**Table of mean nearest-neighbour distance and band gap for crystals of space group I4_1md**

For 9 crystals of space group I4_1md, mean nearest-neighbour distance and band gap were calculated with TPSS in VASP 6.6.1 and are tabulated below.

```
crystal,mean nearest-neighbour distance (Å),band gap (eV)
NbAs,2.6300,0.00
TaAs,2.6117,0.00
In2TeS2,2.5539,1.69
WAs,2.5537,0.00
Ga2TeS2,2.3647,2.24
Al2TeS2,2.3464,2.85
HfTiO4,1.9828,2.40
GeSnO4,1.9349,0.95
SiGeO4,1.7964,2.86
```

A larger band gap mostly goes with a smaller mean nearest-neighbour distance. One case against the tendency is Ga2TeS2 versus GeSnO4: band gap 2.24 eV against 0.95 eV, but mean nearest-neighbour distance 2.3647 Å against 1.9349 Å, so the mean nearest-neighbour distance of Ga2TeS2 is larger. Mean band gap: 0.00 eV for the 3 crystals that contain arsenic, 2.17 eV for the others. The series Al2TeS2 2.85 eV, Ga2TeS2 2.24 eV, In2TeS2 1.69 eV shows a band gap that falls at every step down the group.